The table contains 10 crystals that contain hafnium. For each crystal it shows the band gap and volume per atom, calculated with revTPSS in VASP.

| crystal | structure | band gap (eV) | volume per atom (Å³) |
|---|---|---|---|
| HfTiSi2Ge2 | F222 | 0.0 | 15.59 |
| HfW2CN2 | P3m1 | 0.0 | 10.75 |
| HfNb7C2N6 | Pmm2 | 0.0 | 11.15 |
| HfTiO4 | R-3m | 1.6 | 10.06 |
| Cs2HfI6 | Fm-3m | 2.3 | 46.08 |
| Hf2SiGeO8 | Imm2 | 2.4 | 10.70 |
| KScHf2O6 | Amm2 | 3.5 | 13.77 |
| HfO2 | rutile | 4.0 | 12.54 |
| HfO2 | I4_1/amd | 4.5 | 14.00 |
| HfSiO4 | I4_1/amd | 5.5 | 10.83 |

For these crystals, the band gap and the volume per atom are not related in any obvious way. The volume per atom is largest for Cs2HfI6, at 46.08 Å³, and smallest for HfTiO4, at 10.06 Å³.